**Films with (11-20) faces and their calculated mean nearest-neighbour distance, surface energy and work function**

Calculations with PBEsol in GPAW 26.7.0 yielded the mean nearest-neighbour distance, surface energy and work function of 10 films with (11-20) faces, which are listed below.

```
crystal,crystal structure,film,mean nearest-neighbour distance (Å),surface energy (J/m²),work function (eV)
Y(11-20),hcp,9.0 Å,3.414,1.122,3.04
WP(11-20),WC type,8.0 Å,2.416,2.682,4.74
LiSn2As2(11-20),R-3m,8.0 Å,2.664,0.632,4.10
VGe2B(11-20),P3m1,3.6 Å,2.185,0.880,4.97
Pb3SeS2(11-20),P-3m1,6.3 Å,2.871,0.617,4.24
Ti(11-20),hcp,5.8 Å,2.707,2.092,3.23
In3Pd2(11-20),P-3m1,9.1 Å,2.712,0.998,4.45
AgRu(11-20),WC type,4.0 Å,2.532,1.896,4.49
Si3Ge2C(11-20),P3m1,5.4 Å,2.156,0.801,4.86
ZrHf(11-20),WC type,11.1 Å,3.021,1.946,3.16
```

- In general, a larger work function is accompanied by a smaller mean nearest-neighbour distance.
- An exception is Pb3SeS2(11-20): its work function (4.24 eV) is larger than that of Ti(11-20) (3.23 eV), yet its mean nearest-neighbour distance (2.871 Å) is larger than that of Ti(11-20) (2.707 Å).
- Among the crystals considered, VGe2B(11-20) has the largest work function (4.97 eV) and Y(11-20) the smallest (3.04 eV).